Results for crystals of space group Im-3m: band gap, longitudinal speed of sound, shear modulus and Debye temperature

The table below lists 8 crystals of space group Im-3m with their band gap, longitudinal speed of sound, shear modulus and Debye temperature. All values were calculated with PBE in SIESTA.

<table>
<tr><th>crystal</th><th>band gap (eV)</th><th>longitudinal speed of sound (km/s)</th><th>shear modulus (GPa)</th><th>elastic Debye temperature (K)</th></tr>
<tr><td>Al4RhRu3</td><td>0.0</td><td>6.60</td><td>106.38</td><td>511.3</td></tr>
<tr><td>Al4RhIr3</td><td>0.0</td><td>5.50</td><td>103.59</td><td>409.5</td></tr>
<tr><td>MgSc3Ag4</td><td>0.0</td><td>4.44</td><td>31.01</td><td>276.4</td></tr>
<tr><td>Mg3ScAg4</td><td>0.0</td><td>4.23</td><td>27.76</td><td>269.4</td></tr>
<tr><td>Cs4ICl3</td><td>4.7</td><td>2.71</td><td>8.88</td><td>144.6</td></tr>
<tr><td>Cs4I3Br</td><td>4.0</td><td>2.48</td><td>8.72</td><td>129.0</td></tr>
<tr><td>Cs4IBr3</td><td>4.3</td><td>2.52</td><td>8.61</td><td>132.9</td></tr>
<tr><td>Cs4I3Cl</td><td>4.1</td><td>2.44</td><td>8.11</td><td>126.9</td></tr>
</table>

The 4 crystals that contain iodine have a mean band gap of 4.3 eV, while the others average 0.0 eV. The band gap and the shear modulus tend to move in opposite directions: where the band gap is larger, the shear modulus is usually lower. An exception: Cs4ICl3 has a band gap of 4.7 eV and Cs4I3Cl one of 4.1 eV, so the band gap of Cs4ICl3 is larger. Even so, the shear modulus of Cs4ICl3 (8.88 GPa) is higher than that of Cs4I3Cl (8.11 GPa). Keep in mind that PBE usually gives band gaps smaller than the measured values.